Crystals of space group P3m1 that contain nitrogen: formation energy, volume per atom and density

The values in the table are computed ones: the formation energy, volume per atom and density of 13 crystals of space group P3m1 that contain nitrogen, from SevenNet-0 runs in SevenNet 0.13.0. The mean atomic mass in the table is not a result of the calculations but follows directly from the formula.

```json
[
  {"crystal": "ScAl3N4", "mean atomic mass (u)": 22.7, "formation energy (eV/atom)": -1.4535, "volume per atom (Å³)": 11.53, "density (g/cm³)": 3.3},
  {"crystal": "Al5Ga3N8", "mean atomic mass (u)": 28.5, "formation energy (eV/atom)": -1.1043, "volume per atom (Å³)": 11.03, "density (g/cm³)": 4.3},
  {"crystal": "TiVMoN3", "mean atomic mass (u)": 39.5, "formation energy (eV/atom)": -1.0120, "volume per atom (Å³)": 9.57, "density (g/cm³)": 6.8},
  {"crystal": "TaVN2", "mean atomic mass (u)": 65.0, "formation energy (eV/atom)": -0.9574, "volume per atom (Å³)": 11.51, "density (g/cm³)": 9.4},
  {"crystal": "Zr3CrMo2N6", "mean atomic mass (u)": 50.1, "formation energy (eV/atom)": -0.8514, "volume per atom (Å³)": 10.86, "density (g/cm³)": 7.7},
  {"crystal": "ScInN2", "mean atomic mass (u)": 46.9, "formation energy (eV/atom)": -0.8332, "volume per atom (Å³)": 15.27, "density (g/cm³)": 5.1},
  {"crystal": "HfCuN2", "mean atomic mass (u)": 67.5, "formation energy (eV/atom)": -0.7081, "volume per atom (Å³)": 11.98, "density (g/cm³)": 9.4},
  {"crystal": "AlGaIn2N4", "mean atomic mass (u)": 47.8, "formation energy (eV/atom)": -0.3716, "volume per atom (Å³)": 13.55, "density (g/cm³)": 5.9},
  {"crystal": "AlGa2SbN2", "mean atomic mass (u)": 52.7, "formation energy (eV/atom)": -0.3574, "volume per atom (Å³)": 16.47, "density (g/cm³)": 5.3},
  {"crystal": "AlBSbN", "mean atomic mass (u)": 43.4, "formation energy (eV/atom)": -0.2499, "volume per atom (Å³)": 14.02, "density (g/cm³)": 5.1},
  {"crystal": "Ga3P2N", "mean atomic mass (u)": 47.5, "formation energy (eV/atom)": -0.2222, "volume per atom (Å³)": 18.12, "density (g/cm³)": 4.4},
  {"crystal": "TiHgSbN", "mean atomic mass (u)": 96.1, "formation energy (eV/atom)": 0.1196, "volume per atom (Å³)": 23.21, "density (g/cm³)": 6.9},
  {"crystal": "In5BN6", "mean atomic mass (u)": 55.7, "formation energy (eV/atom)": 0.1472, "volume per atom (Å³)": 14.57, "density (g/cm³)": 6.4}
]
```

A higher formation energy is usually found in the crystals with a larger volume per atom, although not in every case. The tendency does not hold for ScAl3N4 and Zr3CrMo2N6. The volume per atom of ScAl3N4 is larger, 11.53 Å³ compared with 10.86 Å³, but its formation energy, -1.4535 eV/atom, is lower than that of Zr3CrMo2N6, -0.8514 eV/atom. The formation energy spans the range from -1.4535 eV/atom for ScAl3N4 to 0.1472 eV/atom for In5BN6. If we split the table into the 3 crystals that contain antimony and the rest, the mean formation energy comes out at -0.1626 eV/atom and -0.7367 eV/atom respectively.